**Computed band gap and density of crystals of space group R-3m**

GPAW was used to compute the band gap and density of 7 crystals of space group R-3m with PW91. The table collects the results.

| crystal | band gap (eV) | density (g/cm³) |
|---|---|---|
| NaScO2 | 4.05 | 3.5 |
| Sn2TeS | 0.00 | 5.8 |
| MgAl | 0.00 | 2.2 |
| ScAlN2 | 0.83 | 4.2 |
| ScInN2 | 1.89 | 6.4 |
| BaSrF4 | 6.60 | 4.5 |
| ScGaN2 | 1.49 | 5.6 |

The density and the band gap show no clear link in this table. The series ScAlN2 4.2 g/cm³, ScGaN2 5.6 g/cm³, ScInN2 6.4 g/cm³ swaps one element for the next one down its group. The density increases at each step.

As a rule, PW91 underestimates band gaps compared with measurements. Volumes from PW91 tend to be a little too large. As a result, the densities come out slightly low.